**Distance to the site's neighbours and substitution energy of point defects in crystals that contain selenium: calculated values**

This table gives calculated values of the distance to the site's neighbours and substitution energy for 10 point defects in crystals that contain selenium. The calculations used PBE+D3(BJ) and were carried out in VASP.

```
crystal     crystal structure                                                                defect  mean distance to neighbours (Å)  substitution energy (eV)
Mo4Se5S3                 P3m1                                             N-doped, cell of 36 atoms                            2.003                      1.96
NbMoSe2S2                P3m1                                            Sb-doped, cell of 24 atoms                            2.781                      1.66
Ga2In2Se3S               P3m1                                             P-doped, cell of 32 atoms                            2.376                      1.51
WMoSe4                  P-3m1                                             P-doped, cell of 36 atoms                            2.413                      1.15
Mo2TeSe2S                P3m1  Sb-doped, +1.6% biaxial strain in the (0001) plane, cell of 24 atoms                            2.782                      1.03
SiSe2                    Ibam                                            Br-doped, cell of 36 atoms                            2.490                      0.93
Sn2Se3S                  P3m1                                            Sb-doped, cell of 24 atoms                            2.760                      0.72
TiSn3Se8                P-3m1                                            Sb-doped, cell of 36 atoms                            2.754                      0.71
Al8Se7S                  P3m1                                            Cl-doped, cell of 64 atoms                            2.590                      0.49
Pt3TeSe5                 P3m1                                             P-doped, cell of 36 atoms                            2.436                      0.40
```

Within this table, the distance to the site's neighbours and the substitution energy show no clear relation to each other. For Sb-doped NbMoSe2S2 the distance to the site's neighbours is 2.781 Å and for Sb-doped Mo2TeSe2S it is 2.782 Å, almost the same value, while the substitution energy amounts to 1.66 eV for the former and 1.03 eV for the latter.

The defects are treated as neutral, and their energies refer to the exchange of atoms with the pure elements.